### The volume per atom, Young's modulus and Poisson's ratio of crystals of three elements as calculated

Below are 10 crystals of three elements with their volume per atom, Young's modulus and Poisson's ratio. All values are calculated, with PET-OMat-S in UPET 0.3.1.

| crystal | volume per atom (Å³) | Young's modulus (GPa) | Poisson's ratio |
|---|---|---|---|
| Nb4V2C3 (P-3m1) | 13.2 | 175 | 0.3601 |
| Cd2AsCl (P3m1) | 31.2 | 22 | 0.3484 |
| GePb3C2 (P3m1) | 23.5 | 50 | 0.3424 |
| CoNiMo6 (Pm-3) | 14.5 | 243 | 0.3310 |
| Fe3TeO6 (R3) | 11.8 | 131 | 0.3165 |
| ScZnCu (Cmcm) | 16.4 | 99 | 0.3146 |
| Li18Si3Pb5 (P3m1) | 18.2 | 43 | 0.2688 |
| KSnAs (P6_3mc) | 32.8 | 36 | 0.2448 |
| Co2IrRu (C2/m) | 12.6 | 351 | 0.2183 |
| B2PN (R3m) | 8.8 | 434 | 0.1632 |

Crystals with a higher Young's modulus mostly have a smaller volume per atom. One deviation concerns CoNiMo6 and Fe3TeO6: with 243 GPa against 131 GPa, CoNiMo6 has the higher Young's modulus, yet its volume per atom, 14.5 Å³, is larger than the 11.8 Å³ of Fe3TeO6. The volume per atom ranges from 8.8 Å³ for B2PN to 32.8 Å³ for KSnAs.